# On the minimum optical phonon frequency and mean nearest-neighbour distance of elemental crystals

For 9 elemental crystals, the minimum optical phonon frequency and mean nearest-neighbour distance were calculated with PBE, using GPAW. The results are collected in the following table.

```json
[
  {"crystal": "Be", "structure": "hcp", "min. optical phonon at Γ (cm⁻¹)": 472.07, "mean nearest-neighbour distance (Å)": 2.2175},
  {"crystal": "Si", "structure": "Ia-3", "min. optical phonon at Γ (cm⁻¹)": 155.30, "mean nearest-neighbour distance (Å)": 2.3427},
  {"crystal": "Si", "structure": "R-3", "min. optical phonon at Γ (cm⁻¹)": 129.71, "mean nearest-neighbour distance (Å)": 2.3693},
  {"crystal": "Mg", "structure": "hcp", "min. optical phonon at Γ (cm⁻¹)": 126.82, "mean nearest-neighbour distance (Å)": 3.1590},
  {"crystal": "Rh", "structure": "P6_3/mmc", "min. optical phonon at Γ (cm⁻¹)": 87.91, "mean nearest-neighbour distance (Å)": 2.7160},
  {"crystal": "Sr", "structure": "hcp", "min. optical phonon at Γ (cm⁻¹)": 41.61, "mean nearest-neighbour distance (Å)": 4.2523},
  {"crystal": "Tl", "structure": "hcp", "min. optical phonon at Γ (cm⁻¹)": 31.28, "mean nearest-neighbour distance (Å)": 3.4520},
  {"crystal": "K", "structure": "hcp", "min. optical phonon at Γ (cm⁻¹)": 29.72, "mean nearest-neighbour distance (Å)": 4.6572},
  {"crystal": "Zn", "structure": "P6/mmm", "min. optical phonon at Γ (cm⁻¹)": -38.98, "mean nearest-neighbour distance (Å)": 2.6201}
]
```

Of all the crystals listed, Be had the highest minimum optical phonon frequency and Zn the lowest. As a tendency, the mean nearest-neighbour distance decreased across the table as the minimum optical phonon frequency increased. An exception was found in Sr and Zn. Although the minimum optical phonon frequency was higher for Sr (41.61 cm⁻¹) than for Zn (-38.98 cm⁻¹), the mean nearest-neighbour distance of Sr was larger: 4.2523 Å against 2.6201 Å. Negative values in the phonon table were read as imaginary frequencies. Where one appeared, the structure was taken to be unstable in the form considered.